Computed density of states near the Fermi level, work function and mean nearest-neighbour distance of films with (0001) faces

This entry collects density of states near the Fermi level, work function and mean nearest-neighbour distance of 14 films with (0001) faces, each obtained with PBEsol in the unnamed plane-wave code.

```
crystal           crystal structure                     film  DOS within 0.2 eV of the Fermi level (states/eV per atom)  work function (eV)  mean nearest-neighbour distance (Å)
CuRu(0001)                        –   8 Å, Ru at the surface                                                       1.38               5.644                                 2.52
RhRu(0001)                        –   9 Å, Rh at the surface                                                       1.21               5.240                                 2.60
Co(0001)                        hcp                    9.9 Å                                                       0.95               5.144                                 2.40
GaFe6Sn(0001)                     –   8 Å, Ga at the surface                                                       0.83               4.782                                 2.48
Ag3Au2(0001)                      –  12 Å, Ag at the surface                                                       0.28               4.713                                 2.87
Ag(0001)                   P6_3/mmc                   11.8 Å                                                       0.29               4.672                                 2.85
Ti20Al9Ga6(0001)                  –  11 Å, Ga at the surface                                                       0.94               4.325                                 2.71
Cu2Sn3(0001)               P6_3/mmc                   18.8 Å                                                       0.38               4.273                                 2.62
HfSn2(0001)                  P6_222                   12.6 Å                                                       0.57               4.057                                 2.95
NbSi2(0001)                       –   9 Å, Nb at the surface                                                       0.77               4.046                                 2.56
Hf5Sn6Pb4(0001)                   –  13 Å, Pb at the surface                                                       0.68               4.008                                 2.94
Hf5In4Sn6(0001)                   –  13 Å, In at the surface                                                       0.62               3.902                                 2.94
PrY2(0001)                        –    8 Å, Y at the surface                                                       3.33               3.787                                 3.11
La2Lu3(0001)                      –  13 Å, La at the surface                                                       1.80               3.227                                 3.38
```

The density of states near the Fermi level ranges from 0.28 states/eV per atom for Ag3Au2(0001) to 3.33 states/eV per atom for PrY2(0001). In this set, densities of states near the Fermi level and mean nearest-neighbour distances vary without any clear connection.